# Mean nearest-neighbour distance and surface energy for a set of films with (110) faces

The table lists the mean nearest-neighbour distance and surface energy of 14 films with (110) faces, calculated with PBE in Quantum ESPRESSO.

| crystal | crystal structure | film | mean nearest-neighbour distance (Å) | surface energy (J/m²) |
|---|---|---|---|---|
| CuBr(110) | zinc blende | 4.0 Å | 2.38 | 0.05 |
| CdTe(110) | zinc blende | 4.7 Å | 2.79 | 0.16 |
| InBi(110) | zinc blende | 7.3 Å | 2.96 | 0.27 |
| CdF2(110) | fluorite | 3.9 Å | 2.25 | 0.41 |
| Ga2AsP(110) | Pmc2_1 | 10.3 Å | 2.38 | 0.54 |
| AlAs(110) | zinc blende | 22.3 Å | 2.47 | 0.71 |
| AlP(110) | zinc blende | 13.6 Å | 2.36 | 0.90 |
| ScAlN2(110) | P4/mmm | 6.5 Å | 2.08 | 1.00 |
| BaLi4N2(110) | I4_1/amd | 4.1 Å | 1.98 | 1.06 |
| NiCu3(110) | Pmmm | 6.2 Å | 2.50 | 1.47 |
| TiPtSi(110) | half-Heusler | 4.2 Å | 2.44 | 1.96 |
| Nb(110) | bcc | 9.4 Å | 2.77 | 2.08 |
| NbP(110) | I4_1md | 7.1 Å | 2.47 | 2.18 |
| CaB6(110) | Pm-3m | 5.9 Å | 1.84 | 2.88 |

No clear relation between surface energy and mean nearest-neighbour distance is apparent in this set. Among the listed crystals, surface energy is highest for CaB6(110) (2.88 J/m²) and lowest for CuBr(110) (0.05 J/m²).